### Memo on minimum direct gaps of crystals of two elements

The minimum direct gaps of 7 crystals of two elements are tabulated below. I obtained them from calculations with LAK, carried out in VASP. Structural relaxation was done separately, with r2SCAN, before the calculations reported here. I derived the mean atomic mass from each formula. It is not an output of the calculations.

| crystal | structure | minimum direct gap (eV) | mean atomic mass (u) |
|---|---|---|---|
| Al2O3 | R-3c | 7.540 | 20.39 |
| Na2S | antifluorite | 3.312 | 26.01 |
| TiO2 | Pbca | 2.820 | 26.62 |
| TiO2 | I4_1/amd | 3.081 | 26.62 |
| ZnO | P6_3mc | 1.415 | 40.69 |
| YN | rock salt | 1.186 | 51.46 |
| Ag2O | Pn-3m | 0.418 | 77.25 |

I find the largest minimum direct gap for Al2O3, 7.540 eV, and the smallest minimum direct gap for Ag2O, 0.418 eV. Sorting the table by mean atomic mass puts most crystals in roughly the reverse order by minimum direct gap, so a higher mean atomic mass usually means a smaller minimum direct gap.